Calculated estimated Vickers hardness, longitudinal speed of sound, Debye temperature and mean nearest-neighbour distance of crystals of space group P3m1 that contain phosphorus

The table below holds 6 crystals of space group P3m1 that contain phosphorus. Its columns give the estimated Vickers hardness, longitudinal speed of sound, Debye temperature and mean nearest-neighbour distance. The values come from calculations with r2SCAN in VASP 6.6.1.

| crystal | estimated Vickers hardness (GPa) | longitudinal speed of sound (km/s) | elastic Debye temperature (K) | mean nearest-neighbour distance (Å) |
|---|---|---|---|---|
| Al3As2P | 7 | 6.62 | 448.0 | 2.412 |
| Ga3SbP2 | 7 | 5.32 | 364.1 | 2.401 |
| Al2GaSbP2 | 7 | 6.01 | 402.4 | 2.412 |
| GaInP2 | 6 | 5.43 | 360.0 | 2.413 |
| AlInP2 | 6 | 6.02 | 390.4 | 2.415 |
| GaIn2SbP2 | 5 | 4.67 | 291.3 | 2.506 |

Look at the estimated Vickers hardness and the mean nearest-neighbour distance side by side. Where the estimated Vickers hardness is higher, the mean nearest-neighbour distance is mostly smaller. The mean nearest-neighbour distance is largest for GaIn2SbP2 (2.506 Å). It is smallest for Ga3SbP2 (2.401 Å).